# Crystals of three elements, band gaps from calculation

The table lists the band gaps of 16 crystals of three elements, calculated with LDA in PySCF 2.15.1. Structural relaxation was performed with HSE06 before the property calculations. Mean atomic masses are derived from the formulae and do not result from the calculations.

| crystal | band gap (eV) | mean atomic mass (u) |
|---|---|---|
| HfPb2Se4 (I4/mmm) | 0.348 | 130 |
| Ba2HfSe4 (I4/mmm) | 0.438 | 110 |
| Ge2TeSe (R3m) | 0.460 | 88 |
| CaCu2Te2 (P-3m1) | 0.994 | 84 |
| Ga4Sb3P (P-43m) | 0.000 | 84 |
| Ga2SbP (P-4m2) | 0.000 | 73 |
| AlInAs2 (P3m1) | 0.400 | 73 |
| CaCu2Se2 (P-3m1) | 0.447 | 65 |
| Ga4SbP3 (P-43m) | 0.285 | 62 |
| Hf2CN4 (P-3m1) | 2.496 | 61 |
| CaCu2S2 (P-3m1) | 0.911 | 46 |
| Mg3SbN (Pm-3m) | 0.673 | 42 |
| SrTiO3 (cubic perovskite) | 1.732 | 37 |
| Mg3AsN (Pm-3m) | 1.434 | 32 |
| CaTiO3 (cubic perovskite) | 1.773 | 27 |
| Mg3PN (Pm-3m) | 1.729 | 24 |

Moving down the group, the band gap varies non-monotonically (CaCu2S2 0.911 eV, CaCu2Se2 0.447 eV, CaCu2Te2 0.994 eV). In most cases the band gap is smaller where the mean atomic mass is higher. Compared with Ga4SbP3, Ge2TeSe has a higher mean atomic mass (88 u against 62 u), while its band gap is larger (0.460 eV against 0.285 eV). Ga4SbP3 and Hf2CN4 have nearly equal mean atomic mass (62 u and 61 u) but clearly different band gap (0.285 eV and 2.496 eV). The band gap averages 0.095 eV over the 3 entries that contain gallium and 1.064 eV over all other entries.